**Exercise: minimum optical phonon frequency, elastic constant C12 and elastic constant C44 for a set of crystals of space group R-3m**

The table below listed the minimum optical phonon frequency, elastic constant C12 and elastic constant C44 of 8 crystals of space group R-3m, all calculated with MACE-MPA-0+D3(BJ) in MACE.

| crystal | min. optical phonon at Γ (cm⁻¹) | C12 (GPa) | C44 (GPa) |
|---|---|---|---|
| GaCuS2 | 75.92 | 44 | 6.53 |
| As2Te2Se | 60.57 | 27 | 11.00 |
| Bi2Te3 | 43.04 | 24 | 25.58 |
| Zr3HfO8 | 81.39 | 157 | 162.47 |
| Cs2ZnS2O6 | 76.36 | 64 | 15.65 |
| Bi2Se3 | 42.51 | 30 | 17.24 |
| Bi2S3 | 45.91 | 27 | 16.31 |
| Bi3SbSe6 | 43.92 | 28 | 17.61 |

The highest minimum optical phonon frequency in the table belonged to Zr3HfO8, at 81.39 cm⁻¹, while Bi2Se3 had the lowest minimum optical phonon frequency, at 42.51 cm⁻¹. On the whole, the minimum optical phonon frequency was higher where the elastic constant C12 was higher. One exception was Bi2Se3. Its elastic constant C12 of 30 GPa was higher than the 27 GPa of As2Te2Se, but its minimum optical phonon frequency of 42.51 cm⁻¹ was lower than the 60.57 cm⁻¹ of As2Te2Se. Along the series Bi2S3 45.91 cm⁻¹, Bi2Se3 42.51 cm⁻¹, Bi2Te3 43.04 cm⁻¹, where one element moved down its group, the minimum optical phonon frequency showed no steady trend.